The outward shift of the neighbours, defect formation energy and maximum shift of a host atom of point defects in crystals that contain germanium

The table lists the outward shift of the neighbours, defect formation energy and maximum shift of a host atom of 6 point defects in crystals that contain germanium. The values were calculated with PBE+D3 in CP2K.

| crystal | crystal structure | defect | mean outward shift of neighbours (Å) | defect formation energy (eV) | max. shift of a host atom (Å) |
|---|---|---|---|---|---|
| SiGeO4 | Pc | Ge-on-Si antisite, cell of 24 atoms | 0.130 | 3.7 | 0.161 |
| Si2GeC | R3m | C-on-Ge antisite, cell of 28 atoms | −0.301 | −0.7 | 0.318 |
| ZnGeP2 | I-42d | Zn vacancy, cell of 31 atoms | −0.203 | 3.1 | 0.211 |
| SiGeSn2O8 | C2/m | Si-on-Sn antisite, cell of 36 atoms | −0.200 | −2.9 | 0.237 |
| GeSeS | P3m1 | Se-on-S antisite (site 1 of 2), cell of 24 atoms | 0.029 | 0.2 | 0.032 |
| GeO2 | P4_2/mnm | O vacancy, cell of 23 atoms | −0.038 | 4.3 | 0.107 |

The outward shift of the neighbours and the maximum shift of a host atom tend to move in opposite directions. A larger outward shift of the neighbours usually goes with a smaller maximum shift of a host atom. The Ge-on-Si antisite in SiGeO4 goes against this tendency when set beside the Se-on-S antisite in GeSeS. Its outward shift of the neighbours is larger (0.130 Å against 0.029 Å). Its maximum shift of a host atom is larger (0.161 Å against 0.032 Å). Of the crystals in the table, the Ge-on-Si antisite in SiGeO4 has the largest outward shift of the neighbours, at 0.130 Å. The C-on-Ge antisite in Si2GeC has the smallest, at −0.301 Å.